### Calculated distance to the site's neighbours, maximum gap near the Fermi level and maximum atomic spin moment of point defects in crystals that contain chlorine

The values of distance to the site's neighbours, maximum gap near the Fermi level and maximum atomic spin moment in this table are calculated, not measured. They come from r2SCAN runs in VASP 6.6.1 for 13 point defects in crystals that contain chlorine.

| crystal | crystal structure | defect | mean distance to neighbours (Å) | max. gap near the Fermi level (eV) | max. spin moment of an atom (μB) |
|---|---|---|---|---|---|
| Cs2SnCl6 | Fm-3m | Sc-doped, cell of 36 atoms | 2.49 | 3.3 | 0.10 |
| Na4AgCl5 | Immm | S-doped, cell of 30 atoms | 2.68 | 2.7 | 0.23 |
| SrBiClO2 | Cmcm | 25% Se | 3.63 | 2.9 | 0.34 |
| SrCl2 | fluorite | Ag-doped, cell of 24 atoms | 2.94 | 4.5 | 0.23 |
| K2BrCl | R-3m | S-doped, cell of 28 atoms | 3.25 | 3.2 | 0.52 |
| Mg4AsBr3Cl2 | P-62m | Te-doped, cell of 30 atoms | 2.91 | 1.8 | 0.48 |
| Ca2Br3Cl | Pm | Ag-doped, cell of 24 atoms | 2.75 | 4.2 | 0.32 |
| MnH4Cl2O2 | C2/m | S-doped, cell of 36 atoms | 2.20 | 1.4 | 4.55 |
| AcCl3 | P6_3/m | 25% Sr | 3.06 | 5.7 | 0.09 |
| CoH4Cl2O2 | C2/m | Fe-doped, cell of 36 atoms | 2.06 | 1.3 | 3.63 |
| CsClO3 | P2_1/m | 12.5% Se | 1.67 | 4.7 | 0.21 |
| Rb2SnCl6 | Fm-3m | Al-doped, cell of 36 atoms | 2.31 | 3.0 | 0.11 |
| CdCl2 | – | S-doped, sheet, cell of 36 atoms | 2.59 | 2.9 | 0.50 |

- A larger maximum gap near the Fermi level usually goes with a smaller maximum atomic spin moment here. This is a tendency, not a strict rule.
- S-doped K2BrCl has a larger maximum gap near the Fermi level than S-doped Na4AgCl5, at 3.2 eV against 2.7 eV. Yet its maximum atomic spin moment is larger, at 0.52 μB against 0.23 μB.
- Ag-doped Ca2Br3Cl and Al-doped Rb2SnCl6 form a further exception. Ag-doped Ca2Br3Cl has the larger maximum gap near the Fermi level, 4.2 eV against 3.0 eV, yet its maximum atomic spin moment is larger, 0.32 μB against 0.11 μB.
- The maximum gap near the Fermi level is largest for AcCl3 with 25% Sr, with 5.7 eV. It is smallest for Fe-doped CoH4Cl2O2, with 1.3 eV.